This entry covers 11 crystals that contain titanium. Their formation energy and mean nearest-neighbour distance come from rSCAN calculations run in VASP 6.6.1.

```
crystal	formation energy (eV/atom)	mean nearest-neighbour distance (Å)
Ti4PdPt3Si4 (P-43m)	-0.9484	2.5310
ZrTi2NbSi8 (Pmm2)	-0.5335	2.5162
ZrTi2TaSi8 (Pmm2)	-0.4996	2.5144
ZrTi2VSi8 (Pmm2)	-0.4943	2.4966
Ti3AuC (Pm-3m)	-0.7385	2.2535
TiWN2 (Pmm2)	-1.2275	2.1465
BaSrTi2O6 (Fm-3m)	-3.4564	2.1396
Hf2Ti3N5 (I4/mmm)	-1.9742	2.1347
ZrTiO4 (R-3m)	-3.4060	2.0774
ZrTiGe2O6 (I4mm)	-2.3994	1.9485
TiO2 (Pnma)	-3.3090	1.8314
```

The mean nearest-neighbour distance mostly rises along with the formation energy. ZrTi2VSi8 and Ti4PdPt3Si4 go against this: ZrTi2VSi8 has a formation energy of -0.4943 eV/atom and Ti4PdPt3Si4 one of -0.9484 eV/atom, but the mean nearest-neighbour distance is 2.4966 Å for ZrTi2VSi8 and 2.5310 Å for Ti4PdPt3Si4, so that of ZrTi2VSi8 is smaller. The same break in the trend shows up for ZrTiGe2O6 and BaSrTi2O6. Although ZrTiGe2O6 has the higher formation energy of the two (-2.3994 eV/atom versus -3.4564 eV/atom), its mean nearest-neighbour distance (1.9485 Å) is smaller than that of BaSrTi2O6 (2.1396 Å). Of all the crystals listed, ZrTi2VSi8 comes out with the highest formation energy (-0.4943 eV/atom), while BaSrTi2O6 has the lowest (-3.4564 eV/atom).